## Computed formation energy and Young's modulus of selected crystals of space group P3m1

The formation energy and Young's modulus shown for the following 8 crystals of space group P3m1 were obtained by calculation, with PET-OMat-S as the method and UPET 0.3.1 as the code.

```
crystal         formation energy (eV/atom)  Young's modulus (GPa)
Si4Ge5Pb2C                            0.39                   27.8
Cd4Hg2Se3S3                          −0.47                   41.7
ZrTi3Nb2N6                           −1.48                  332.7
La2Zn3NiPd3Ge3                       −0.58                   96.3
Zn2Be2SeS3                           −0.83                   98.3
Ti2MoCN2                             −1.08                  336.5
Y2AlInN4                             −1.00                   92.4
ZnCuS2                               −0.46                   61.6
```

In most cases, a crystal whose Young's modulus is higher has a lower formation energy. Compare La2Zn3NiPd3Ge3 with Y2AlInN4: the Young's modulus is 96.3 GPa for La2Zn3NiPd3Ge3 and 92.4 GPa for Y2AlInN4, so La2Zn3NiPd3Ge3 has the higher Young's modulus. Its formation energy, however, is higher, −0.58 eV/atom against −1.00 eV/atom. The Young's modulus is highest for Ti2MoCN2 and lowest for Si4Ge5Pb2C, with values of 336.5 GPa and 27.8 GPa.